# Table of formation energy, net spin moment per atom and volume per atom for crystals that contain gadolinium

This table gives calculated formation energy, net spin moment per atom and volume per atom for 14 crystals that contain gadolinium. The method is PBE+U, and the program is VASP 6.6.1. Mean atomic masses are given by the formula of each crystal and are not results of the calculations.

```
crystal	formation energy (eV/atom)	net moment per atom (μB)	mean atomic mass (u)	volume per atom (Å³)
GdNb2Fe10 (Immm)	-0.01	0.874	69.35	13.8
Gd3FeCo (C2/m)	-0.05	4.137	117.31	23.8
GdZn2Ni9 (R-3m)	-0.16	0.343	68.02	12.9
Gd3AlCu8 (P6_3/mmc)	-0.20	1.866	83.92	16.9
Gd3Sc8Ru4 (Fm-3m)	-0.29	1.494	82.38	21.6
Gd5Zn2Sn (I4/mcm)	-0.36	4.814	129.47	27.5
GdY2Zn4Sn4 (Immm)	-0.40	0.000	97.40	23.0
GdGa4Co (Cmcm)	-0.48	0.000	82.51	17.5
Gd3Os2Ge3 (Cmcm)	-0.58	0.000	133.76	20.9
GdLu2Al9Ni6 (P6/mmm)	-0.64	0.400	61.23	15.7
Gd3Ge4Sn (P-62c)	-0.65	0.000	110.12	23.6
Gd5Ga2As (Amm2)	-0.66	4.755	125.08	26.7
CaGd2HgO5 (I4/mcm)	-2.71	1.556	70.57	15.1
Sr2GdMn3O8 (P4/mmm)	-2.71	1.357	44.66	12.9
```

Crystals with a larger volume per atom mostly have a higher mean atomic mass as well. Compare Gd3FeCo with Gd3Os2Ge3: a larger volume per atom for Gd3FeCo (23.8 Å³ against 20.9 Å³) comes with a lower mean atomic mass (117.31 u against 133.76 u).

Not all of these crystals are necessarily accessible. Calculations like these cannot decide that, and some structures exist only on paper.